This entry records distance to the site's neighbours, change in volume per atom and substitution energy for 15 lead-doped crystals. None of the values are measured: each comes from a MACE-MPA-0+D3(BJ) calculation in MACE.

| crystal | crystal structure | defect | mean distance to neighbours (Å) | change in volume (%) | substitution energy (eV) |
|---|---|---|---|---|---|
| LiGaS2 | R3m | Pb-doped, cell of 28 atoms | 2.76 | 4.84 | 2.43 |
| AlGaCu2O4 | P-3m1 | Pb-doped, cell of 32 atoms | 2.18 | 4.73 | 4.57 |
| AlGa3O6 | R3 | Pb-doped, cell of 40 atoms | 2.17 | 4.44 | 7.05 |
| GaInO3 | R32 | Pb-doped, cell of 40 atoms | 2.23 | 2.87 | 2.88 |
| CdGeP2 | I-42d | Pb-doped, cell of 32 atoms | 2.61 | 2.61 | 1.25 |
| Al2In3As4N | R3m | Pb-doped, cell of 30 atoms | 2.71 | 2.41 | 1.67 |
| AlGa2In3P6 | Cm | Pb-doped, cell of 36 atoms | 2.70 | 2.18 | 1.61 |
| GaN | zinc blende | Pb-doped, cell of 54 atoms | 2.16 | 1.86 | 3.72 |
| Sb2TeSe2 | R3m | Pb-doped, cell of 35 atoms | 3.02 | 0.96 | −0.49 |
| InSb | wurtzite | Pb-doped, cell of 36 atoms | 2.94 | 0.82 | 0.73 |
| Hf2SnSe3S3 | P3m1 | Pb-doped, cell of 36 atoms | 2.68 | 0.58 | 1.43 |
| ScGaBi2O6 | R3 | Pb-doped, cell of 40 atoms | 2.56 | 0.17 | 0.75 |
| SbAs3Te6 | P2_1/m | Pb-doped, cell of 40 atoms | 3.15 | 0.10 | −0.34 |
| GaInSeS | R3m | Pb-doped, cell of 28 atoms | 2.65 | −0.32 | 1.00 |
| Sb2S3 | C2/m | Pb-doped, cell of 30 atoms | 2.77 | −1.47 | −0.20 |

For distance to the site's neighbours, the extremes are Pb-doped SbAs3Te6 at 3.15 Å and Pb-doped GaN at 2.16 Å, the former being the largest and the latter the smallest in the set. Where the substitution energy is higher, the distance to the site's neighbours is mostly smaller, though not in every case.

Compare Pb-doped LiGaS2 and Pb-doped ScGaBi2O6. Although Pb-doped LiGaS2 has the higher substitution energy (2.43 eV, with 0.75 eV for Pb-doped ScGaBi2O6), its distance to the site's neighbours is larger, at 2.76 Å against 2.56 Å. The 4 crystals that contain antimony have a mean distance to the site's neighbours of 2.97 Å, against 2.49 Å for the others.